Calculations with r2SCAN in VASP 6.6.1 supplied the densities of states near the Fermi level shown here for 16 crystals of three elements. All crystal structures had been relaxed with PBEsol before these calculations. Only the formula is needed for the mean atomic mass, so it is not a result of the calculations.

```
crystal	structure	DOS within 0.2 eV of the Fermi level (states/eV per atom)	mean atomic mass (u)
Zr4SiGe3	Pmm2	0.30	76.4
NbWMo	P3m1	0.46	124.2
SiPbAs2	P3m1	0.27	96.3
ZrPdSi4	Amm2	0.48	51.7
YGa3B3	R3m	0.25	47.2
Ni2CuSn	Ama2	0.55	74.9
Ba2Si3Ge	Imm2	0.30	71.9
SrPd2P2	I4/mmm	0.35	72.5
V2SeO2	I4_1md	0.60	42.6
Co5Si3Ge2	P4/mmm	0.31	52.4
Al5PtW2	P4/mmm	0.51	87.2
MgHfH3	Cmcm	0.22	41.2
Ag3Hg3P2	Pmmm	0.33	123.4
Mn2Fe3Pt3	Pmm2	0.69	107.8
VGe2B	R3m	0.39	51.8
Fe6RuGe	P4/mmm	0.70	63.6
```

Sorted by mean atomic mass, the crystals fall in no recognizable order of density of states near the Fermi level.